# Results for point defects in crystals that contain carbon: density of states near the Fermi level, maximum shift of a host atom and defect formation energy

The table gives density of states near the Fermi level, maximum shift of a host atom and defect formation energy of 17 point defects in crystals that contain carbon. These are calculated values, obtained with PBEsol in Quantum ESPRESSO.

```
crystal,crystal structure,defect,DOS within 0.4 eV of the Fermi level (states/eV per atom),max. shift of a host atom (Å),defect formation energy (eV)
Hf4CN2,Cmme,"C-on-N antisite (site 2 of 2), cell of 28 atoms",0.5,0.014,1.96
Ti6CN5,P2/m,"C-on-N antisite (site 3 of 3), cell of 24 atoms",0.4,0.015,2.00
Nb3WC4,Pm-3m,"W-on-Nb antisite, cell of 32 atoms",0.4,0.026,1.67
Nb4CN3,Fmm2,"N vacancy (site 2 of 2), cell of 23 atoms",0.3,0.029,4.33
SiGe2C,P-4m2,"Ge-on-Si antisite, cell of 32 atoms",0.1,0.032,0.12
Ti3AlC,Pm-3m,"C vacancy, cell of 39 atoms",0.7,0.047,2.45
Zr2Hf2C3N,R-3m,"N vacancy, cell of 31 atoms",0.2,0.052,3.50
Ti4CN3,P-3m1,"C vacancy, cell of 31 atoms",0.3,0.056,1.86
NbMo3CN3,P3m1,"N vacancy (site 1 of 3), cell of 31 atoms",0.4,0.072,2.39
Zr3Hf2CN4,R3m,"N vacancy (site 2 of 4), cell of 29 atoms",0.3,0.084,3.42
NbMoCN,P3m1,"C vacancy, cell of 35 atoms",0.4,0.093,1.00
Nb2VCN2,I4/mmm,"C vacancy, cell of 29 atoms",0.5,0.096,0.14
NbVC,P3m1,"C vacancy, cell of 26 atoms",0.7,0.117,2.63
Zr5CN4,R-3m,"Zr vacancy (site 3 of 3), cell of 29 atoms",0.3,0.122,5.92
TaC,rock salt,"H interstitial, cell of 33 atoms",0.3,0.139,1.91
Si3C,P-4m2,"C vacancy, cell of 31 atoms",0.3,0.295,1.85
Si4Ge3C,P-43m,"Ge vacancy, cell of 31 atoms",0.2,0.500,1.73
```

The maximum shift of a host atom ranges from 0.014 Å for the C-on-N antisite in Hf4CN2 to 0.500 Å for the Ge vacancy in Si4Ge3C. No clear link between the maximum shift of a host atom and the density of states near the Fermi level appears in these results.